The table contains 11 films that contain oxygen together with their surface energy and band gap, which were calculated with AM05 in SIESTA 5.4.2.

<table>
<tr><th>crystal</th><th>crystal structure</th><th>film</th><th>surface energy (J/m²)</th><th>band gap (eV)</th></tr>
<tr><td>Ti2O3(0001)</td><td>R-3c</td><td>4.7 Å</td><td>1.260</td><td>0.00</td></tr>
<tr><td>WO2(100)</td><td>rutile</td><td>12.5 Å</td><td>1.654</td><td>0.00</td></tr>
<tr><td>LiVO2(11-20)</td><td>R-3m</td><td>4.1 Å</td><td>1.526</td><td>0.00</td></tr>
<tr><td>MgZn3O4(010)</td><td>Amm2</td><td>3.9 Å</td><td>3.042</td><td>0.00</td></tr>
<tr><td>Cu2O(111)</td><td>Pn-3m</td><td>9.8 Å</td><td>0.946</td><td>0.60</td></tr>
<tr><td>Ta2O5(010)</td><td>Cmmm</td><td>19.7 Å</td><td>0.711</td><td>0.81</td></tr>
<tr><td>In2O3(0001)</td><td>R-3c</td><td>9.8 Å</td><td>1.140</td><td>1.48</td></tr>
<tr><td>TiSnO4(100)</td><td>I-4m2</td><td>3.9 Å</td><td>0.570</td><td>2.60</td></tr>
<tr><td>YNbO4(001)</td><td>P2/c</td><td>7.9 Å</td><td>0.959</td><td>3.45</td></tr>
<tr><td>LiTaO3(11-20)</td><td>R-3</td><td>10.5 Å</td><td>1.088</td><td>4.10</td></tr>
<tr><td>RbReO4(001)</td><td>I4_1/a</td><td>13.0 Å</td><td>0.124</td><td>4.20</td></tr>
</table>

Crystals with a larger band gap tended to have a lower surface energy. This did not hold for LiTaO3(11-20) and Ta2O5(010). The band gap of LiTaO3(11-20) was larger, 4.10 eV against 0.81 eV, yet its surface energy was higher, 1.088 J/m² against 0.711 J/m².